Calculated values of elastic constant C13, elastic constant C11, static permittivity and Young's modulus are given for 13 crystals that contain fluorine. All calculations were carried out in Quantum ESPRESSO 7.5 at the PBEsol level.

```json
[
  {"crystal": "SrZnNF", "structure": "P4/nmm", "C13 (GPa)": 52, "C11 (GPa)": 151.04, "static relative permittivity": 32.68, "Young's modulus (GPa)": 77.90},
  {"crystal": "Cd2HgF6", "structure": "P-3m1", "C13 (GPa)": 94, "C11 (GPa)": 138.71, "static relative permittivity": 9.46, "Young's modulus (GPa)": 71.10},
  {"crystal": "MgCd2F6", "structure": "P-3m1", "C13 (GPa)": 94, "C11 (GPa)": 136.12, "static relative permittivity": 15.13, "Young's modulus (GPa)": 76.90},
  {"crystal": "SrCdF4", "structure": "R-3m", "C13 (GPa)": 71, "C11 (GPa)": 122.36, "static relative permittivity": 8.67, "Young's modulus (GPa)": 80.63},
  {"crystal": "LaH2F", "structure": "P6/mmm", "C13 (GPa)": 10, "C11 (GPa)": 109.23, "static relative permittivity": 13.87, "Young's modulus (GPa)": 60.45},
  {"crystal": "SrClF", "structure": "P4/nmm", "C13 (GPa)": 42, "C11 (GPa)": 92.82, "static relative permittivity": 8.80, "Young's modulus (GPa)": 69.04},
  {"crystal": "Sr2ClF3", "structure": "R3m", "C13 (GPa)": 26, "C11 (GPa)": 85.01, "static relative permittivity": 6.69, "Young's modulus (GPa)": 49.51},
  {"crystal": "PbIF", "structure": "P4/nmm", "C13 (GPa)": 14, "C11 (GPa)": 59.71, "static relative permittivity": 36.74, "Young's modulus (GPa)": 30.16},
  {"crystal": "K2AlF5", "structure": "P4/mmm", "C13 (GPa)": 15, "C11 (GPa)": 50.14, "static relative permittivity": 6.18, "Young's modulus (GPa)": 39.72},
  {"crystal": "AgHF2", "structure": "R-3m", "C13 (GPa)": 47, "C11 (GPa)": 46.53, "static relative permittivity": 6.63, "Young's modulus (GPa)": 10.42},
  {"crystal": "BeF2", "structure": "P3_121", "C13 (GPa)": 2, "C11 (GPa)": 42.36, "static relative permittivity": 3.43, "Young's modulus (GPa)": 44.74},
  {"crystal": "CsHF2", "structure": "I4/mcm", "C13 (GPa)": 14, "C11 (GPa)": 30.95, "static relative permittivity": 7.07, "Young's modulus (GPa)": 22.25},
  {"crystal": "KAsF6", "structure": "R-3", "C13 (GPa)": 2, "C11 (GPa)": 7.06, "static relative permittivity": 7.08, "Young's modulus (GPa)": 6.80}
]
```

For most crystals in the table, a higher elastic constant C11 is accompanied by a higher static permittivity. One deviation is found for Cd2HgF6 and PbIF. The elastic constant C11 is 138.71 GPa for Cd2HgF6 and 59.71 GPa for PbIF, while the static permittivity is 9.46 and 36.74, so the static permittivity of Cd2HgF6 is lower despite its higher elastic constant C11.